Computed values of maximum atomic spin moment and pair interaction energy for point defects in crystals that contain oxygen

For this report, the maximum atomic spin moment and pair interaction energy of 9 point defects in crystals that contain oxygen were calculated with PBEsol using the unnamed code, and the results are collected in the following table.

\begin{tabular}{lrrrr}
\hline
crystal & crystal structure & defect & max. spin moment of an atom (μB) & pair interaction energy, negative for attraction (eV) \\
\hline
ScInCdO4 & R3m & middle pair of N dopants, cell of 28 atoms & 0.54 & 0.11 \\
LuYTa2O8 & C2 & middle pair of N dopants, cell of 24 atoms & 1.08 & 0.04 \\
Y2TaNbO8 & C2 & middle pair of N dopants, cell of 24 atoms & 1.13 & -0.18 \\
BiVO4 & I4\_1/a & close pair of Cl dopants, cell of 24 atoms & 1.02 & -0.28 \\
Si2N2O & Cmc2\_1 & middle pair of Nb dopants, cell of 40 atoms & 0.45 & -0.31 \\
K2TaSbO6 & Fm-3m & close pair of N dopants, cell of 40 atoms & 0.62 & -0.51 \\
LuVO4 & I4\_1/a & close pair of Se dopants, cell of 24 atoms & 0.70 & -0.80 \\
ZrTiPb2O6 & P4mm & middle pair of Cl dopants, cell of 30 atoms & 0.53 & -0.98 \\
VO2 & rutile & middle pair of S dopants, cell of 24 atoms & 1.06 & -1.11 \\
\hline
\end{tabular}

- At 0.11 eV, the pair interaction energy of ScInCdO4 (middle pair of N dopants) is the highest in the table, whereas VO2 (middle pair of S dopants) has the lowest pair interaction energy, with -1.11 eV.
- Knowing the maximum atomic spin moment of a crystal in this table does not give a clear indication of its pair interaction energy.
- The crystals LuYTa2O8 (middle pair of N dopants) and VO2 (middle pair of S dopants) show that a similar maximum atomic spin moment does not mean a similar pair interaction energy, since their maximum atomic spin moment values are 1.08 μB and 1.06 μB but their pair interaction energy values are 0.04 eV and -1.11 eV.